## Table of band gap, formation energy and effective electron mass for crystals of space group Cm

The table holds calculated band gap, formation energy and effective electron mass. It covers 8 crystals of space group Cm. The method is rev-vdW-DF2, and the program is VASP 6.6.1.

| crystal | band gap (eV) | formation energy (eV/atom) | electron mass (mₑ) |
|---|---|---|---|
| MgGe2SnO4 | 1.27 | -1.55 | 0.423 |
| CdSn3O4 | 0.86 | -1.25 | 0.364 |
| Ga4TeSeS2 | 0.78 | -0.55 | 0.155 |
| BiSb3S6 | 0.71 | -0.36 | 0.238 |
| GaIn3S4 | 0.67 | -0.61 | 0.134 |
| ZnPbSe2 | 0.56 | -0.43 | 0.153 |
| Mo4Te7S | 0.54 | -0.33 | 0.614 |
| W2Mo2Te6SeS | 0.50 | -0.28 | 0.632 |

The band gap ranges from 0.50 eV for W2Mo2Te6SeS to 1.27 eV for MgGe2SnO4. A larger band gap tends to go with a lower formation energy. Compare Ga4TeSeS2 with GaIn3S4. The band gap of Ga4TeSeS2, 0.78 eV, is larger than the 0.67 eV of GaIn3S4. The formation energy of Ga4TeSeS2, -0.55 eV/atom, is higher than the -0.61 eV/atom of GaIn3S4. This goes against the tendency.

The data do not establish that all of these crystals can be made. A number of them have only been calculated.